Crystals of space group C2/c: formation energy, volume per atom and net spin moment per atom

We consider here 7 crystals of space group C2/c, whose formation energy, volume per atom and net spin moment per atom were computed with PBE+U in VASP and are listed in the table that follows.

| crystal | formation energy (eV/atom) | volume per atom (Å³) | net moment per atom (μB) |
|---|---|---|---|
| LaMn2O4 | −2.64 | 13.2 | 0.0 |
| Mg2Ta2Cr2O9 | −2.91 | 11.7 | 0.5 |
| Fe2Si2O7 | −2.51 | 11.8 | 0.0 |
| CaCoSi2O6 | −2.96 | 11.5 | 0.3 |
| Al4CoO7 | −3.05 | 11.7 | 0.2 |
| Mn2AlF9 | −3.13 | 14.7 | 0.7 |
| TaMnGaO5 | −2.64 | 12.6 | 0.0 |

There is a general tendency for the net spin moment per atom to be smaller in those crystals whose formation energy is higher. The tendency does not hold for Mg2Ta2Cr2O9 and Al4CoO7. Although the formation energy of Mg2Ta2Cr2O9 is higher (−2.91 eV/atom as against −3.05 eV/atom), its net spin moment per atom of 0.5 μB is larger than the 0.2 μB of Al4CoO7.